### Point defects in crystals that contain zirconium: calculated distance to the site's neighbours and change in volume per atom

The table below lists the distance to the site's neighbours and change in volume per atom of 17 point defects in crystals that contain zirconium, all calculated with rev-vdW-DF2 in CP2K.

| crystal | crystal structure | defect | mean distance to neighbours (Å) | change in volume (%) |
|---|---|---|---|---|
| ZrTiAl2Sb2 | F222 | 8.33% As | 3.147 | −1.2 |
| ZrSnSe3S | P3m1 | As-doped, −1% biaxial strain in the (0001) plane, cell of 24 atoms | 2.730 | −1.6 |
| ZrPtTeS3 | P3m1 | 16.7% As | 2.497 | 0.6 |
| ZrHfTa2Si4 | Pmm2 | 25% Nb, +2% biaxial strain in the (001) plane | 2.883 | 0.0 |
| Ba2ZrSnO6 | P4/mmm | Sb-doped, cell of 40 atoms | 2.112 | 1.2 |
| ZrTaSe4 | C2/c | 25% Al | 2.589 | −0.5 |
| ZrMoTe4 | P-6m2 | 25% Br | 2.724 | −2.3 |
| ZrHfV4 | F-43m | W-doped, cell of 24 atoms | 2.989 | −1.6 |
| ZrTeSe | P-6m2 | 25% As | 2.631 | −3.8 |
| ZrSnSe4 | P-3m1 | 25% In | 2.797 | −0.4 |
| ZrSi2 | Cmcm | Y-doped, cell of 30 atoms | 2.876 | 1.5 |
| ZrAlMoN3 | I4mm | 16.7% S | 2.326 | 8.4 |
| ZrHfS4 | P2/m | As-doped, +2% biaxial strain in the (100) plane, cell of 24 atoms | 2.694 | −0.9 |
| ZrCl3 | P6_3/mcm | 16.7% Hf, +1.6% biaxial strain in the (0001) plane | 2.508 | −0.4 |
| ZrHfSnS6 | P3m1 | Se-doped, cell of 36 atoms | 2.702 | 0.8 |
| LiZrAlPd | F-43m | Mg-doped, cell of 32 atoms | 2.818 | 1.4 |
| ZrHfSe4 | P-3m1 | 4.17% Sb | 2.889 | −0.1 |

Here the distance to the site's neighbours varies without any evident dependence on the change in volume per atom. The two ends of the range in change in volume per atom are marked by ZrAlMoN3 with 16.7% S, with 8.4 %, and by ZrTeSe with 25% As, with −3.8 %.